Films that contain nitrogen: calculated surface energy and mean nearest-neighbour distance

We report the surface energy and mean nearest-neighbour distance of 16 films that contain nitrogen, calculated at the PET-OMAD-S+D3(BJ) level with UPET.

| crystal | crystal structure | film | surface energy (J/m²) | mean nearest-neighbour distance (Å) |
|---|---|---|---|---|
| YN(001) | rock salt | 7.4 Å | 1.659 | 2.3508 |
| YSc2N3(110) | I4/mmm | 9.3 Å | 1.707 | 2.1963 |
| Sc3InN4(010) | C2/m | 8.0 Å | 3.197 | 2.1312 |
| Sc5AlN6(100) | C2/m | 14.1 Å | 3.525 | 2.1075 |
| Al3AsPN(11-20) | P3m1 | 7.3 Å | 0.743 | 2.1030 |
| Sc2GaN3(001) | I4/mmm | 6.6 Å | 1.715 | 2.0914 |
| Sc3Ga2N5(100) | C2/m | 13.5 Å | 3.329 | 2.0577 |
| ScAlN2(110) | P4/mmm | 8.5 Å | 1.777 | 2.0559 |
| ScAlIn2N4(010) | Cm | 5.1 Å | 1.972 | 1.9522 |
| Ta3N5(010) | Cmcm | 10.2 Å | 2.174 | 1.9512 |
| BaCSNCl(010) | P2_1/m | 9.2 Å | 0.440 | 1.9465 |
| ScGaN2(100) | Pmn2_1 | 8.3 Å | 1.883 | 1.9330 |
| AlGaPN(11-20) | P3m1 | 3.5 Å | 0.807 | 1.9227 |
| GaAlN2(11-20) | P3m1 | 4.7 Å | 2.564 | 1.8446 |
| ZnSiN2(11-20) | R3m | 4.6 Å | 1.899 | 1.7390 |
| GaBPN(11-20) | R3m | 4.8 Å | 1.874 | 1.6837 |

Here the surface energy and the mean nearest-neighbour distance appear largely unrelated. Among these crystals, YN(001) has the largest mean nearest-neighbour distance (2.3508 Å) and GaBPN(11-20) the smallest (1.6837 Å).